**Calculated mean nearest-neighbour distance and surface energy for films that contain aluminium**

We calculated the mean nearest-neighbour distance and surface energy of 19 films that contain aluminium with MEAM, using LAMMPS, and collected the results in the table below.

```
crystal,crystal structure,film,mean nearest-neighbour distance (Å),surface energy (J/m²)
Al2Co(11-20),P-3m1,4.1 Å,2.408,1.5
AlFe(110),CsCl type,10.2 Å,2.490,1.7
Al6Co(001),C2/m,12.7 Å,2.604,1.0
TiAl2Ni(100),I4/mmm,6.5 Å,2.628,1.3
MgAl(001),Fd-3m,6.4 Å,2.907,0.7
Al3Fe4(001),I4/mmm,9.8 Å,2.496,1.4
Al2Ni(100),Immm,4.7 Å,2.567,1.6
Al3CoNi2(110),P4/mmm,4.0 Å,2.408,1.5
Al7Co(110),P2/m,12.1 Å,2.607,0.8
TiAl3(100),I4/mmm,9.7 Å,2.831,1.5
Al3Ni2(0001),P-3m1,9.8 Å,2.436,1.2
AlFe3(110),Fm-3m,6.0 Å,2.470,2.1
TiAlN2(11-20),R-3m,5.8 Å,2.016,2.6
Al4Co3(001),C2/m,13.5 Å,2.368,1.5
MgAl2(11-20),P-3m1,5.9 Å,2.829,0.8
Al3Co(111),Cu3Au type,6.5 Å,2.595,1.1
Al2CoNi(100),Pmma,6.1 Å,2.416,1.7
AlPt(110),P2_13,6.9 Å,2.474,1.6
MgAl7(11-20),R-3m,7.2 Å,2.774,0.8
```

Of the crystals listed, MgAl(001) had the largest mean nearest-neighbour distance (2.907 Å) and TiAlN2(11-20) the smallest (2.016 Å). Crystals with a larger mean nearest-neighbour distance mostly showed a lower surface energy.

One deviation concerned TiAl3(100) and Al3Co(111). Although TiAl3(100) had the larger mean nearest-neighbour distance, with 2.831 Å against 2.595 Å, its surface energy (1.5 J/m²) was higher than that of Al3Co(111) (1.1 J/m²). A second deviation was observed for AlFe(110), whose mean nearest-neighbour distance of 2.490 Å exceeded the 2.408 Å of Al2Co(11-20), and whose surface energy of 1.7 J/m² was nonetheless higher than that of Al2Co(11-20) (1.5 J/m²).